# Calculated values for point defects in crystals that contain antimony: maximum shift of a host atom and outward shift of the neighbours

Collected below are the maximum shift of a host atom and outward shift of the neighbours of 11 point defects in crystals that contain antimony, obtained from r2SCAN calculations carried out with VASP.

```
crystal,crystal structure,defect,max. shift of a host atom (Å),mean outward shift of neighbours (Å)
In2SbP,P3m1,"Sb vacancy (site 2 of 2), cell of 31 atoms",0.6,-0.266
Sb2S3,–,"Sb vacancy (3-fold site), sheet, cell of 29 atoms",1.2,0.362
Al2InSb3,Cm,"In vacancy (site 1 of 2), cell of 23 atoms",0.3,-0.195
SbTe2I,Pmma,"I vacancy, cell of 31 atoms",0.3,-0.067
BiSbTe3,–,"Te-on-Bi antisite, sheet, cell of 20 atoms",0.5,0.049
Al3SbAsP,P3m1,"As-on-P antisite, cell of 24 atoms",0.1,0.054
CoSb3,Im-3,"Co vacancy, cell of 31 atoms",0.1,-0.017
LuNiSb,half-Heusler,"Lu vacancy, cell of 23 atoms",0.1,-0.018
Ga2SbAs,P-4m2,"As vacancy, cell of 31 atoms",0.2,-0.198
CoSbS,P2_13,"Sb-on-S antisite, cell of 24 atoms",0.1,0.117
In3SbAs2,P3m1,"In-on-Sb antisite, cell of 24 atoms",0.1,0.003
```

At the upper end of the outward shift of the neighbours values stands the Sb vacancy in Sb2S3 with 0.362 Å. The lower end is held by the Sb vacancy in In2SbP, with -0.266 Å. No clear relation between outward shift of the neighbours and maximum shift of a host atom emerges from this table.